## Calculated lattice parameter c, density and volume per atom of crystals of space group C2/m that contain silver

The table below gives calculated lattice parameter c, density and volume per atom for 9 crystals of space group C2/m that contain silver, obtained with PBE+D3(BJ) as implemented in VASP 6.6.1. Mean atomic mass depends only on the formula, so it is listed as given rather than computed.

| crystal | c (Å) | mean atomic mass (u) | density (g/cm³) | volume per atom (Å³) |
|---|---|---|---|---|
| AgAsBr4 | 7.0896 | 84 | 4.960 | 28.03 |
| AgBiCl4 | 7.0404 | 76 | 4.602 | 27.58 |
| AgSbCl4 | 6.9905 | 62 | 3.834 | 26.81 |
| GaAgBr4 | 6.9262 | 83 | 5.133 | 26.81 |
| InAgCl4 | 6.8147 | 61 | 4.020 | 25.09 |
| GaAgCl4 | 6.7295 | 53 | 3.843 | 23.00 |
| InAg | 4.8996 | 111 | 9.023 | 20.49 |
| AgSO3F | 4.7482 | 34 | 3.902 | 14.68 |
| AgPH2O2 | 4.6712 | 29 | 3.619 | 13.22 |

The values of lattice parameter c span from 4.6712 Å (AgPH2O2) up to 7.0896 Å (AgAsBr4). On the whole, volume per atom and lattice parameter c rise together: where the volume per atom is larger, the lattice parameter c tends to be larger as well. Taking only the 4 crystals that contain chlorine, the mean lattice parameter c comes to 6.8938 Å. The other crystals give a mean of 5.6670 Å.